For 15 crystals of space group P-4m2, volume per atom, c-axis lattice thermal conductivity at 300 K and density were calculated with PET-OMat-S+D3(BJ) using UPET. The results are tabulated below.

| crystal | volume per atom (Å³) | c-axis lattice thermal conductivity at 300 K (W/(m K)) | density (g/cm³) |
|---|---|---|---|
| AlBP2 | 15.6 | 88.20 | 2.656 |
| AlBN2 | 8.1 | 87.70 | 3.392 |
| Al2SbP | 24.3 | 26.91 | 3.525 |
| YScN2 | 16.1 | 33.90 | 4.182 |
| Zn3CdS4 | 20.8 | 9.87 | 4.364 |
| Ga2AsP | 21.5 | 32.44 | 4.735 |
| CuInS2 | 20.9 | 7.63 | 4.814 |
| GaAlSb2 | 29.0 | 31.10 | 4.871 |
| BeCdSe2 | 22.1 | 7.37 | 5.259 |
| YGaN2 | 14.6 | 13.75 | 5.303 |
| Zn3CdSe4 | 24.1 | 5.54 | 5.384 |
| YInN2 | 16.9 | 28.71 | 5.697 |
| ZnCdTe2 | 31.3 | 5.01 | 5.740 |
| Zn3CdO4 | 13.1 | 8.28 | 5.889 |
| Ga2BiAs | 27.4 | 7.18 | 6.424 |

The density and the c-axis lattice thermal conductivity at 300 K largely run against each other: a higher density usually comes with a lower c-axis lattice thermal conductivity at 300 K. Against this tendency, YInN2 has a higher density than CuInS2 (5.697 g/cm³ against 4.814 g/cm³) and still a higher c-axis lattice thermal conductivity at 300 K (28.71 W/(m K) against 7.63 W/(m K)). The tendency also fails for Ga2AsP and Al2SbP. With density values of 4.735 g/cm³ and 3.525 g/cm³, Ga2AsP has the higher density, yet its c-axis lattice thermal conductivity at 300 K, 32.44 W/(m K), is higher than that of Al2SbP, 26.91 W/(m K).